## The change in volume per atom and distance to the site's neighbours of some point defects in crystals that contain silver

The table lists the change in volume per atom and distance to the site's neighbours of 8 point defects in crystals that contain silver. All values were calculated with PBE in VASP 6.6.1.

| crystal | crystal structure | defect | change in volume (%) | mean distance to neighbours (Å) |
|---|---|---|---|---|
| NaScAg2As2 | P-62m | Hf-doped, cell of 36 atoms | -0.087 | 3.21 |
| AlAgTe2 | R3m | Pb-doped, cell of 28 atoms | 2.146 | 3.16 |
| AgCl | rock salt | 25% Hg | 6.407 | 2.86 |
| Li4AgCl5 | I4/mmm | 10% Se | 0.545 | 2.69 |
| KLi2AgF4 | I-4 | Hg-doped, cell of 32 atoms | 0.463 | 2.63 |
| BaAgAs | P6_3/mmc | Zn-doped, cell of 24 atoms | -0.173 | 2.59 |
| InAgSeO | I2_12_12_1 | 25% Hg | -0.130 | 2.36 |
| Na3Ag2F5 | Immm | 10% O | -1.770 | 2.33 |

Hf-doped NaScAg2As2 has the largest distance to the site's neighbours in the table, at 3.21 Å. Na3Ag2F5 with 10% O has the smallest distance to the site's neighbours, at 2.33 Å. There is a trend in the table. Crystals with a larger change in volume per atom tend to have a larger distance to the site's neighbours. AgCl with 25% Hg does not fit the trend when compared with Hf-doped NaScAg2As2. It has the larger change in volume per atom of the two (6.407 % and -0.087 %). However, its distance to the site's neighbours is smaller (2.86 Å and 3.21 Å).